### Calculated change in volume per atom, substitution energy, distance to the site's neighbours and maximum atomic spin moment of sulfur-doped crystals

Using PBEsol in VASP, change in volume per atom, substitution energy, distance to the site's neighbours and maximum atomic spin moment were calculated for 7 sulfur-doped crystals, and the table gives the results.

```
crystal   crystal structure                                                               defect  change in volume (%)  substitution energy (eV)  mean distance to neighbours (Å)  max. spin moment of an atom (μB)
PbF2                   R-3m     S-doped, −3% biaxial strain in the (111) plane, cell of 24 atoms                  4.35                     5.374                            2.929                             0.324
Na2HCl                 R-3m  S-doped, −0.8% biaxial strain in the (0001) plane, cell of 28 atoms                  0.77                     3.410                            2.759                             0.424
Cs2BrCl              P4/mmm                                            S-doped, cell of 32 atoms                  0.29                     3.423                            3.633                             0.478
Cs2ReCl6              Fm-3m                                            S-doped, cell of 36 atoms                 -0.47                     1.544                            2.167                             2.284
KFeCl4               P2_1/c                                            S-doped, cell of 24 atoms                 -0.60                     2.187                            2.027                             3.724
Cs2PdBr4             P4/mmm                                            S-doped, cell of 28 atoms                 -0.69                     2.058                            2.187                             0.430
PbBrF                P4/nmm                                            S-doped, cell of 24 atoms                 -0.82                     2.524                            3.344                             0.435
```

- With 3.633 Å, S-doped Cs2BrCl has the largest distance to the site's neighbours in the table, while S-doped KFeCl4 has the smallest, 2.027 Å.
- On the whole, the crystals with a larger distance to the site's neighbours are also those with a higher substitution energy, with some exceptions.
- Against the trend, the substitution energy of S-doped Cs2BrCl (3.423 eV) is lower than that of S-doped PbF2 (5.374 eV), even though the distance to the site's neighbours of S-doped Cs2BrCl is larger, 3.633 Å against 2.929 Å.